## Table of mean nearest-neighbour distance, density and formation energy for crystals that contain silicon

Below are 9 crystals that contain silicon. We calculated their mean nearest-neighbour distance, density and formation energy with PW91, using GPAW.

| crystal | structure | mean nearest-neighbour distance (Å) | density (g/cm³) | formation energy (eV/atom) |
|---|---|---|---|---|
| IrSi | CsCl type | 2.61 | 13.41 | -0.2002 |
| PtSi | P2_13 | 2.47 | 12.06 | -0.4337 |
| NiPdSi | half-Heusler | 2.40 | 7.52 | -0.4448 |
| NiPtRuSi6 | P3m1 | 2.41 | 6.39 | -0.3311 |
| NiSi | CsCl type | 2.46 | 6.26 | -0.2304 |
| Cu2HgSiTe4 | I-42m | 2.62 | 6.25 | -0.1300 |
| NiPdRuSi6 | P3m1 | 2.41 | 5.33 | -0.2597 |
| Al2Si | CdI2 type | 2.76 | 2.87 | 0.1651 |
| TiSiO4 | I-4 | 1.67 | 1.84 | -2.9022 |

TiSiO4 has the smallest mean nearest-neighbour distance of all entries. Al2Si has the largest mean nearest-neighbour distance. Crystals with a higher formation energy tend to have a larger mean nearest-neighbour distance as well. Compare NiPdRuSi6 (formation energy -0.2597 eV/atom, mean nearest-neighbour distance 2.41 Å) with PtSi (formation energy -0.4337 eV/atom, mean nearest-neighbour distance 2.47 Å). NiPdRuSi6 has the higher formation energy, yet the smaller mean nearest-neighbour distance.